Computed work function and density of states near the Fermi level for films with (110) faces

Calculations with AM05 in SIESTA gave the work function and density of states near the Fermi level of 11 films with (110) faces, which are collected in the table below. These calculations were based on structures that had earlier been relaxed with PBEsol.

```
crystal       crystal structure    film  work function (eV)  DOS within 0.2 eV of the Fermi level (states/eV per atom)
AlNi(110)             CsCl type  12.1 Å                 4.6                                                      0.476
V5S4(110)                  I4/m   6.3 Å                 3.4                                                      1.018
TiAl(110)                  Pmmm   7.1 Å                 3.9                                                      1.089
FeNi(110)                P4/mmm   3.5 Å                 4.3                                                      0.995
RuO2(110)                  Pa-3   5.1 Å                 4.6                                                      0.612
CoNiW2(110)                Pmmm   8.6 Å                 4.8                                                      0.986
NiRuSi2(110)             P4/mmm   8.2 Å                 4.6                                                      0.565
CoGe(110)             CsCl type   8.2 Å                 4.5                                                      0.875
Li2GaAu(110)              F-43m   4.4 Å                 2.9                                                      0.266
ZrN(110)              rock salt   9.7 Å                 2.1                                                      0.307
HfAlPd(110)        half-Heusler  10.9 Å                 3.6                                                      1.147
```

Of the crystals in the table, HfAlPd(110) had the highest density of states near the Fermi level, at 1.147 states/eV per atom, and Li2GaAu(110) the lowest, at 0.266 states/eV per atom. Across these crystals, the work function varied without any evident pattern with respect to the density of states near the Fermi level.